### Longitudinal speed of sound and elastic constant C33 of crystals of space group I-4m2 that contain sulfur, calculated

Calculated values of longitudinal speed of sound and elastic constant C33 follow for 6 crystals of space group I-4m2 that contain sulfur. Method: SevenNet-l3i5. Program: SevenNet.

```
crystal,longitudinal speed of sound (km/s),C33 (GPa)
ZnCd2S3,4.315,77
BeCd2Se2S,4.082,86
Zn3Te2S,3.999,71
MgCd2Se2S,3.988,60
ZnCd2Se2S,3.812,67
Cd2HgSe2S,3.352,58
```

The elastic constant C33 of BeCd2Se2S is the highest in the set (86 GPa). The elastic constant C33 of Cd2HgSe2S is the lowest (58 GPa). Crystals with a higher elastic constant C33 mostly have a higher longitudinal speed of sound as well. The trend fails for BeCd2Se2S and ZnCd2S3. Of the two, BeCd2Se2S has the higher elastic constant C33, at 86 GPa against 77 GPa. Yet its longitudinal speed of sound of 4.082 km/s is lower than the 4.315 km/s of ZnCd2S3.

The calculations say nothing about whether all these crystals can be made. Some exist only on paper.